# Band gaps computed for crystals of space group R3 that contain oxygen

The table lists band gaps for 12 crystals of space group R3 that contain oxygen, calculated with LDA in GPAW. The structures used here were relaxed with PBE in advance. Mean atomic masses follow from the formulas, not from the calculations.

| crystal | mean atomic mass (u) | band gap (eV) |
|---|---|---|
| Na2Sb2S3O3 | 43 | 0.000 |
| AlGa2InO6 | 38 | 2.290 |
| KLiTa2O6 | 50 | 2.569 |
| Na2TaNbO6 | 42 | 2.642 |
| HfZn2GeO6 | 48 | 2.748 |
| Sc2GaInO6 | 37 | 3.023 |
| Sc3InO6 | 35 | 3.671 |
| Mg2HfGeO6 | 40 | 3.878 |
| NaLiNb2O6 | 31 | 3.967 |
| Sc3GaO6 | 30 | 4.099 |
| Sc3AlO6 | 26 | 4.219 |
| LuAl6GaO12 | 30 | 4.409 |

The band gap ranges from 0.000 eV for Na2Sb2S3O3 to 4.409 eV for LuAl6GaO12. In most cases a crystal with a higher mean atomic mass has a smaller band gap.

HfZn2GeO6 is an exception: its mean atomic mass is higher than that of AlGa2InO6 (48 u against 38 u), yet its band gap is larger (2.748 eV against 2.290 eV). The 3 crystals that contain sodium have a mean band gap of 2.203 eV, the others one of 3.434 eV. Along Sc3AlO6 4.219 eV, Sc3GaO6 4.099 eV, Sc3InO6 3.671 eV, where one element descends its group, the band gap falls steadily.

Band gaps calculated with LDA are usually smaller than measured ones.